# Films with (110) faces that contain platinum: surface energy and work function

Below are surface energy and work function of 6 films with (110) faces that contain platinum, calculated with LDA using VASP.

```
crystal,crystal structure,film,surface energy (J/m²),work function (eV)
PtSn4(110),Ccce,8.3 Å,0.777,4.4
NiPtSi2(110),P4mm,9.2 Å,0.980,5.1
LuPtBi(110),half-Heusler,11.5 Å,1.296,4.1
TiPtGe(110),half-Heusler,4.2 Å,2.118,4.5
FeNi2Pt(110),Pmmm,8.3 Å,2.235,5.5
CuPt(110),P4mm,5.8 Å,2.326,5.6
```

A higher surface energy usually goes with a larger work function. Compare LuPtBi(110) and PtSn4(110): the surface energy of LuPtBi(110) is higher (1.296 J/m² against 0.777 J/m²), while its work function is smaller (4.1 eV against 4.4 eV). At 2.326 J/m², the surface energy of CuPt(110) is the highest here. The surface energy of PtSn4(110), 0.777 J/m², is the lowest.